Calculated values of elastic constant C11 and minimum optical phonon frequency across crystals that contain antimony

The table below collects the elastic constant C11 and minimum optical phonon frequency for 9 crystals that contain antimony. Every value comes from a PET-OMat-S calculation carried out in UPET.

\begin{tabular}{lrrr}
\hline
crystal & structure & C11 (GPa) & min. optical phonon at Γ (cm⁻¹) \\
\hline
CrNiSb & P-62m & 129.98 & 50.9 \\
Al6SbAs5 & P3m1 & 117.35 & 40.0 \\
Sm2AgAuSb4 & P-4m2 & 110.85 & 41.8 \\
Ga7SbAs6 & I-4m2 & 110.30 & 42.2 \\
Al2In5Sb2N5 & R3m & 107.72 & 13.1 \\
Cu2BiSb & P-6m2 & 99.01 & 60.9 \\
AlGa7Sb8 & P-4m2 & 90.56 & 32.2 \\
Mg4PbSb2P2 & P4/mmm & 73.53 & -41.8 \\
Cu2AgSb & F-43m & 62.84 & 52.6 \\
\hline
\end{tabular}

In this table, the elastic constant C11 and the minimum optical phonon frequency show no clear relation to each other. By convention, imaginary phonon frequencies appear in the tables as negative values, so a negative entry signals that the structure is unstable in this form.